### Point defects in crystals that contain oxygen, maximum atomic spin moment and maximum gap near the Fermi level

The maximum atomic spin moment and maximum gap near the Fermi level in this table come from PBEsol+D3 calculations in SIESTA and cover 10 point defects in crystals that contain oxygen. Before these calculations, the structures had been relaxed with r2SCAN.

| crystal | crystal structure | defect | max. spin moment of an atom (μB) | max. gap near the Fermi level (eV) |
|---|---|---|---|---|
| In2O3 | R-3c | 12.5% Cd | 0.2 | 0.8 |
| MgZn2O3 | Cm | Mg vacancy (site 1 of 2), cell of 35 atoms | 0.3 | 1.6 |
| SbAsO4 | – | F-doped, sheet, cell of 24 atoms | 0.4 | 2.0 |
| AlGa3O6 | R3 | Hg-doped, cell of 40 atoms | 0.2 | 2.3 |
| RbMgBO3 | P6_3/mmc | Ge-doped, cell of 36 atoms | 0.4 | 2.5 |
| MgSiP2O8 | Amm2 | P vacancy (site 1 of 2), cell of 23 atoms | 0.9 | 2.9 |
| CaSnO3 | R-3 | 12.5% Ga | 0.1 | 3.0 |
| Li2O | Pnma | 6.25% P | 0.5 | 3.7 |
| Li2SiO3 | Cmc2_1 | Li-on-Si antisite, cell of 48 atoms | 1.1 | 4.1 |
| Sr3P2O8 | R-3m | Sr vacancy (6-fold site), cell of 51 atoms | 0.1 | 5.5 |

I see no clear relation between maximum gap near the Fermi level and maximum atomic spin moment in this table. Of all entries, the Sr vacancy in Sr3P2O8 has the largest maximum gap near the Fermi level, at 5.5 eV, and In2O3 with 12.5% Cd has the smallest, at 0.8 eV.